## Crystals of space group P-3m1 that contain silicon and their calculated density and volume per atom

For 14 crystals of space group P-3m1 that contain silicon, the density and volume per atom were calculated with SevenNet-l3i5, using SevenNet. The results are given in the table below. The mean atomic mass follows from the chemical formula alone and is not a result of the calculations.

```
crystal      density (g/cm³)  volume per atom (Å³)  mean atomic mass (u)
Nb2SiN3                7.259                   9.8                    43
Ni2Si3                 5.470                  12.2                    40
Ta3Mo3Si2C4           10.219                  12.7                    78
FeCo2Si6               4.895                  12.9                    38
Co2NiSi6               4.925                  12.9                    38
CoNi2Si6               4.851                  13.1                    38
CoIr2Si6               7.754                  14.6                    68
YAl2Si2                3.273                  20.2                    40
TiSiO4                 1.879                  20.6                    23
CaAl2Si2               2.351                  21.2                    30
SnSiO4                 2.615                  22.3                    35
HfSiO4                 3.321                  22.5                    45
SrAl2Si2               2.876                  22.8                    40
SiSn                   4.348                  28.0                    73
```

The largest volume per atom in the table belongs to SiSn, at 28.0 Å³, and the smallest to Nb2SiN3, at 9.8 Å³. In most cases, the crystals with a larger volume per atom are those with a lower density. One exception concerns SiSn and TiSiO4. The volume per atom is larger for SiSn (28.0 Å³) than for TiSiO4 (20.6 Å³), while the density of SiSn, at 4.348 g/cm³, is higher than that of TiSiO4, at 1.879 g/cm³. SiSn is denser than TiSiO4 despite its larger volume per atom. Since density equals the mean atomic mass over the volume per atom, this follows from the heavier atoms of SiSn, whose mean mass is 73 u against 23 u. For Ta3Mo3Si2C4 and Co2NiSi6, the volume per atom is nearly equal (12.7 Å³ and 12.9 Å³), while the density differs markedly (10.219 g/cm³ and 4.925 g/cm³). The 3 crystals that contain nickel have a mean volume per atom of 12.7 Å³, while the others have a mean of 18.9 Å³.